The maximum atomic spin moment and maximum gap near the Fermi level given here for 9 vanadium-doped crystals were obtained by calculation, with PBEsol as the method and GPAW as the code.

| crystal | crystal structure | defect | max. spin moment of an atom (μB) | max. gap near the Fermi level (eV) |
|---|---|---|---|---|
| Rb2MoO4 | C2/m | V-doped, cell of 28 atoms | 0.201 | 3.9 |
| Si2SnO6 | C2 | V-doped, cell of 36 atoms | 0.886 | 3.2 |
| TiSi2O6 | C2 | V-doped, cell of 36 atoms | 0.884 | 3.2 |
| Zr2HfTiO8 | P-42m | V-doped, cell of 24 atoms | 0.940 | 1.7 |
| BaTiO3 | R3m | V-doped, cell of 35 atoms | 0.661 | 1.7 |
| Zr3GeO8 | I-42m | V-doped, cell of 24 atoms | 1.007 | 1.1 |
| HfGeO4 | Pmn2_1 | V-doped, cell of 24 atoms | 0.899 | 1.1 |
| Hf2SiGeO8 | I-4 | V-doped, cell of 24 atoms | 0.995 | 1.1 |
| CsRbSCl6 | F-43m | V-doped, cell of 36 atoms | 0.978 | 1.0 |

Among all entries, V-doped Zr3GeO8 shows the largest maximum atomic spin moment and V-doped Rb2MoO4 the smallest maximum atomic spin moment, with values of 1.007 μB and 0.201 μB respectively. The two properties tend to move in opposite directions: where the maximum gap near the Fermi level is larger, the maximum atomic spin moment is usually smaller. A counterexample appears with V-doped Si2SnO6 and V-doped BaTiO3: with 3.2 eV against 1.7 eV, V-doped Si2SnO6 has the larger maximum gap near the Fermi level, and still its maximum atomic spin moment is larger, at 0.886 μB compared with 0.661 μB.